Here are 19 crystals that contain aluminium, each with its maximum zone-centre phonon frequency without LO shift, minimum optical phonon frequency, mean nearest-neighbour distance and band gap as calculated with PBEsol in VASP.

```
crystal           max. phonon at Γ, no LO shift (cm⁻¹)  min. optical phonon at Γ (cm⁻¹)  mean nearest-neighbour distance (Å)  band gap (eV)
AlGa (Cmcm)                                      273.7                              -57                                 2.69          0.000
LuAlIn2 (P4/mmm)                                 214.1                               94                                 3.11          0.000
ScAl2N3 (P6_3mc)                                 810.0                               76                                 1.92          3.150
SrAl2C2 (P-3m1)                                  558.0                              143                                 2.23          0.359
ZnAl2Se4 (I-42m)                                 403.4                               84                                 2.42          2.009
AlPO4 (P3_121)                                  1199.3                               44                                 1.57          5.656
ZnAl6Hg (P4/mmm)                                 285.5                               39                                 2.82          0.000
GaAlN2 (P4/mmm)                                  641.5                              223                                 2.07          1.038
Al4PN3 (Pm)                                      713.5                              151                                 1.95          0.466
AlGa3SbP3 (P3m1)                                 433.7                               43                                 2.40          0.000
Al2GaBi3 (P3m1)                                  290.7                               28                                 2.74          0.000
BaAlGa (P-6m2)                                   269.4                               85                                 2.91          0.000
SrLaAlO4 (I4mm)                                  672.1                              120                                 2.08          3.015
LaAlO3 (P2_1/m)                                  719.6                               99                                 1.91          4.339
Al3GaSb4 (P-43m)                                 327.5                               55                                 2.66          0.417
AlSbAs2 (P3m1)                                   248.1                               82                                 2.65          0.000
YScAl2N4 (R3m)                                   702.7                              130                                 2.16          0.225
AlSb2P3 (I-4m2)                                  423.0                              -40                                 2.50          0.000
ScAlP2 (P3m1)                                    387.2                               67                                 2.41          1.563
```

- In the table, 3 crystals contain oxygen. Their mean band gap is 4.337 eV, compared with 0.577 eV for the rest.
- The mean nearest-neighbour distance mostly goes down as the band gap goes up.
- Compare Al3GaSb4 and AlGa3SbP3. The band gap is 0.417 eV for Al3GaSb4 and 0.000 eV for AlGa3SbP3, so Al3GaSb4 has the larger band gap. Still, its mean nearest-neighbour distance of 2.66 Å is larger than the 2.40 Å of AlGa3SbP3.
- ZnAl2Se4 and YScAl2N4 are another exception. ZnAl2Se4 has the larger band gap (2.009 eV against 0.225 eV), yet its mean nearest-neighbour distance is larger than that of YScAl2N4: 2.42 Å against 2.16 Å.

Some frequencies here may be negative. Those are imaginary, and they mean the structure does not hold in this form.